### Point defects in crystals that contain cadmium: calculated maximum atomic spin moment and maximum gap near the Fermi level

For 7 point defects in crystals that contain cadmium, the table reports maximum atomic spin moment and maximum gap near the Fermi level. All entries come from r2SCAN+rVV10 calculations run in VASP. Relaxation of the structures had been done with r2SCAN ahead of these runs.

| crystal | crystal structure | defect | max. spin moment of an atom (μB) | max. gap near the Fermi level (eV) |
|---|---|---|---|---|
| Cr2CdS4 | spinel | Sb-doped, cell of 28 atoms | 3.186 | 0.421 |
| Mg4ZnCdO6 | P2/m | Mg vacancy (site 2 of 2), cell of 23 atoms | 0.403 | 2.659 |
| CsCdBr3 | cubic perovskite | 25% Au | 0.357 | 0.337 |
| Mg2CdSe2S | Cmc2_1 | 8.33% As | 0.326 | 1.535 |
| Mg4CdSe5 | R3m | Mg vacancy (site 3 of 4), cell of 29 atoms | 0.278 | 2.123 |
| Ga2CdO4 | spinel | Cd-on-Ga antisite, cell of 28 atoms | 0.124 | 1.554 |
| K4CdP2 | R-3m | K vacancy (10-fold site), cell of 27 atoms | 0.072 | 1.024 |

At 3.186 μB, the maximum atomic spin moment of Sb-doped Cr2CdS4 is the largest listed. The K vacancy in K4CdP2 sits at the other end with 0.072 μB. Comparing maximum gap near the Fermi level with maximum atomic spin moment across the entries reveals no clear pattern.